## Results for crystals of 5 elements: mean nearest-neighbour distance and band gap

Calculations with r2SCAN+D3(BJ), carried out in the unnamed plane-wave code, provide the mean nearest-neighbour distance and band gap of the 13 crystals of 5 elements listed below.

```
crystal        structure  mean nearest-neighbour distance (Å)  band gap (eV)
LiIn2BiSeS          Imm2                               2.5777            0.0
Sb2As2Te3Se2S       C2/m                               2.7170            0.3
Cu2Bi2SeSO2         P4mm                               2.3479            0.8
Hf2TiWSe3S5           Pm                               2.4894            0.0
GaAg2BSe2S2           C2                               2.1673            1.8
TiReWMoS8           Pmm2                               2.3916            0.0
ZnH10C10I4N2      P2_1/c                               1.3747            1.4
CuH12C4N20F2        P4nc                               1.2064            1.6
ScAlGa2In4N8          C2                               1.9870            1.6
ZrHfSn4Se4S8          Cm                               2.5929            0.9
BeCu2GeTe2Se2         C2                               2.3589            0.2
H2C9S2I2N2           P-1                               1.4143            1.5
AlGa2Tl3TeSe5         Cm                               2.5078            0.7
```

- A mean band gap of 1.5 eV is obtained for the 4 crystals that contain nitrogen, against 0.5 eV for all others.
- The mean nearest-neighbour distance tends to decrease as the band gap increases. Crystals whose band gap is larger mostly show a smaller mean nearest-neighbour distance.
- One exception is ZrHfSn4Se4S8, compared with TiReWMoS8. Although the band gap of ZrHfSn4Se4S8 is larger (0.9 eV against 0.0 eV), its mean nearest-neighbour distance (2.5929 Å) is larger than that of TiReWMoS8 (2.3916 Å).